# Outward shift of the neighbours, defect formation energy, density of states near the Fermi level and maximum shift of a host atom of selected point defects in crystals that contain zirconium

We report the outward shift of the neighbours, defect formation energy, density of states near the Fermi level and maximum shift of a host atom of 11 point defects in crystals that contain zirconium. All values were obtained from PBE calculations performed with VASP 6.6.1.

```
crystal     crystal structure                                                     defect  mean outward shift of neighbours (Å)  defect formation energy (eV)  DOS within 0.4 eV of the Fermi level (states/eV per atom)  max. shift of a host atom (Å)
ZrHf3C4                  R-3m                 Hf vacancy (site 1 of 2), cell of 31 atoms                                   0.1                          9.52                                                        0.3                           0.09
Zr3O                   P6_322                                O vacancy, cell of 23 atoms                                   0.0                          5.67                                                        0.8                           0.04
ZrHf3Nb2N6               P3m1                  N vacancy (site 1 of 6), cell of 35 atoms                                   0.0                          3.24                                                        0.3                           0.09
ZrTiN2                  P-6m2                                N vacancy, cell of 35 atoms                                   0.1                          2.78                                                        0.3                           0.15
ZrHfTi2N4               I-4m2  N vacancy (next to 1 Hf, 3 Ti and 2 Zr), cell of 31 atoms                                   0.1                          2.78                                                        0.4                           0.10
ZrHf2CN2                P-3m1                          C-on-N antisite, cell of 24 atoms                                   0.0                          1.37                                                        0.3                           0.01
ZrSnSe4                  Imma       Se vacancy (next to 2 Sn and 1 Zr), cell of 23 atoms                                   0.3                          0.48                                                        0.2                           0.50
ZrAl2                P6_3/mmc                        Al-on-Zr antisite, cell of 36 atoms                                   0.0                          0.45                                                        0.4                           0.13
ZrHf4C5                  R-3m          Zr-on-Hf antisite (site 2 of 2), cell of 30 atoms                                   0.0                          0.20                                                        0.1                           0.01
Zr2Hf2CN3                R-3m                        Hf-on-Zr antisite, cell of 32 atoms                                   0.0                         -0.08                                                        0.3                           0.03
Zr2HfTiN4                Pmm2                        Zr-on-Ti antisite, cell of 32 atoms                                   0.0                         -0.40                                                        0.3                           0.04
```

The outward shift of the neighbours generally follows the maximum shift of a host atom, being larger in crystals whose maximum shift of a host atom is larger. One departure from the trend concerns the Al-on-Zr antisite in ZrAl2 and the Hf vacancy in ZrHf3C4: the maximum shift of a host atom of the Al-on-Zr antisite in ZrAl2 is larger (0.13 Å versus 0.09 Å), yet its outward shift of the neighbours (0.0 Å) is smaller than that of the Hf vacancy in ZrHf3C4 (0.1 Å). Defect energies are reported for neutral defects, with atoms exchanged against the pure elements.